Mean nearest-neighbour distance, formation energy and density for a set of crystals of three elements

We report the mean nearest-neighbour distance, formation energy and density of 11 crystals of three elements. The values were obtained from r2SCAN calculations in VASP.

| crystal | structure | mean nearest-neighbour distance (Å) | formation energy (eV/atom) | density (g/cm³) |
|---|---|---|---|---|
| Si2Ge3Pb | Pmn2_1 | 2.4319 | 0.1436 | 5.488 |
| InAg9Sn2 | P-6m2 | 2.9112 | 0.0936 | 9.482 |
| Nb2Co3Mo | R-3m | 2.5474 | 0.0162 | 9.363 |
| CdHgAs4 | P222_1 | 2.5387 | -0.0587 | 6.580 |
| WMo2Si6 | C222 | 2.5557 | -0.3677 | 7.544 |
| WMo3N4 | P-6m2 | 2.1638 | -0.3844 | 10.778 |
| CsIrS2 | R-3m | 2.6156 | -0.4791 | 6.239 |
| YAlP2 | P3m1 | 2.4546 | -0.8785 | 2.884 |
| Ti4NbN5 | R-3m | 2.1255 | -1.8163 | 6.024 |
| Hf5CN4 | I4/m | 2.2522 | -1.8729 | 13.664 |
| BaTiS3 | P6_3/mmc | 2.6188 | -1.9500 | 4.019 |

The formation energy is highest for Si2Ge3Pb and lowest for BaTiS3. No consistent trend connects the density with the formation energy in this table. For the 3 crystals that contain nitrogen, the mean formation energy is -1.3579 eV/atom. The remaining crystals average -0.4351 eV/atom.